### The maximum gap near the Fermi level, change in volume per atom, substitution energy and distance to the site's neighbours of gallium-doped crystals

In the table below are the maximum gap near the Fermi level, change in volume per atom, substitution energy and distance to the site's neighbours of 8 gallium-doped crystals. These values were not taken from elsewhere but calculated by us with r2SCAN+D4 in the unnamed plane-wave code.

```json
[
  {"crystal": "AlInP2", "crystal structure": "P-4m2", "defect": "Ga-doped, cell of 32 atoms", "max. gap near the Fermi level (eV)": 1.9, "change in volume (%)": -0.05, "substitution energy (eV)": 0.50, "mean distance to neighbours (Å)": 2.382},
  {"crystal": "ZnCN2", "crystal structure": "I-42d", "defect": "Ga-doped, cell of 48 atoms", "max. gap near the Fermi level (eV)": 2.2, "change in volume (%)": -0.68, "substitution energy (eV)": 1.74, "mean distance to neighbours (Å)": 2.069},
  {"crystal": "ZnInAsSe", "crystal structure": "R3m", "defect": "Ga-doped, cell of 28 atoms", "max. gap near the Fermi level (eV)": 0.4, "change in volume (%)": 1.29, "substitution energy (eV)": 1.26, "mean distance to neighbours (Å)": 2.610},
  {"crystal": "AlAgO2", "crystal structure": "R-3m", "defect": "Ga-doped, cell of 28 atoms", "max. gap near the Fermi level (eV)": 1.8, "change in volume (%)": 1.22, "substitution energy (eV)": 3.11, "mean distance to neighbours (Å)": 1.976},
  {"crystal": "Zn7TeSe2S4", "crystal structure": "R3m", "defect": "Ga-doped, cell of 42 atoms", "max. gap near the Fermi level (eV)": 0.5, "change in volume (%)": 1.03, "substitution energy (eV)": 1.80, "mean distance to neighbours (Å)": 2.546},
  {"crystal": "InCuSiSe4", "crystal structure": "I-4", "defect": "Ga-doped, cell of 35 atoms", "max. gap near the Fermi level (eV)": 1.5, "change in volume (%)": 0.11, "substitution energy (eV)": 0.22, "mean distance to neighbours (Å)": 2.408},
  {"crystal": "BaIn2O4", "crystal structure": "P2_1/m", "defect": "Ga-doped, cell of 28 atoms", "max. gap near the Fermi level (eV)": 2.8, "change in volume (%)": -2.02, "substitution energy (eV)": -0.04, "mean distance to neighbours (Å)": 2.072},
  {"crystal": "HgZnTe2", "crystal structure": "R3m", "defect": "Ga-doped, cell of 28 atoms", "max. gap near the Fermi level (eV)": 0.2, "change in volume (%)": 1.42, "substitution energy (eV)": 1.13, "mean distance to neighbours (Å)": 2.789}
]
```

Among these crystals, Ga-doped HgZnTe2 has the largest distance to the site's neighbours, at 2.789 Å, while Ga-doped AlAgO2 has the smallest, at 1.976 Å. On the whole, crystals with a larger maximum gap near the Fermi level tend to have a smaller distance to the site's neighbours, although the trend is not without exceptions. This tendency does not hold everywhere. Ga-doped BaIn2O4 has a larger maximum gap near the Fermi level than Ga-doped AlAgO2 (2.8 eV against 1.8 eV), yet its distance to the site's neighbours of 2.072 Å is larger than the 1.976 Å of Ga-doped AlAgO2. All defects considered here are neutral, with energies given for atoms exchanged with the pure elements.